Surface energy and mean nearest-neighbour distance of films with (10-10) faces from calculation

The following table gives surface energy and mean nearest-neighbour distance for 14 films with (10-10) faces. The values were obtained with PET-OMat-S, as implemented in UPET.

| crystal | crystal structure | film | surface energy (J/m²) | mean nearest-neighbour distance (Å) |
|---|---|---|---|---|
| TiVC2(10-10) | R-3m | 4.3 Å | 3.590 | 1.97 |
| V2AlC(10-10) | P6_3/mmc | 7.6 Å | 2.923 | 2.16 |
| Ta2NbN3(10-10) | P-62c | 13.5 Å | 2.700 | 2.06 |
| Mo2N(10-10) | P6_3/mmc | 5.0 Å | 2.364 | 2.10 |
| Zr3C2N(10-10) | P6_322 | 9.7 Å | 2.284 | 2.22 |
| ZrMn2(10-10) | P6_3/mmc | 12.6 Å | 2.114 | 2.56 |
| TaAl(10-10) | R-3m | 5.9 Å | 1.762 | 2.75 |
| HfN(10-10) | NiAs type | 10.9 Å | 1.538 | 2.23 |
| ScGaN2(10-10) | R-3m | 3.6 Å | 1.499 | 1.96 |
| AlCu(10-10) | R-3m | 4.8 Å | 1.057 | 2.48 |
| ZrS(10-10) | NiAs type | 5.8 Å | 0.946 | 2.60 |
| Mg5In(10-10) | P-62m | 14.4 Å | 0.659 | 3.11 |
| AlAs(10-10) | wurtzite | 14.0 Å | 0.635 | 2.45 |
| GeSn(10-10) | NiAs type | 7.1 Å | 0.370 | 2.90 |

As a tendency, the surface energy is lower for the crystals with a larger mean nearest-neighbour distance. V2AlC(10-10) and ScGaN2(10-10) run against this tendency. The mean nearest-neighbour distance is 2.16 Å for V2AlC(10-10) and 1.96 Å for ScGaN2(10-10), but the surface energy of V2AlC(10-10), 2.923 J/m², is higher than that of ScGaN2(10-10), 1.499 J/m². The mean nearest-neighbour distance ranges from 1.96 Å for ScGaN2(10-10) to 3.11 Å for Mg5In(10-10).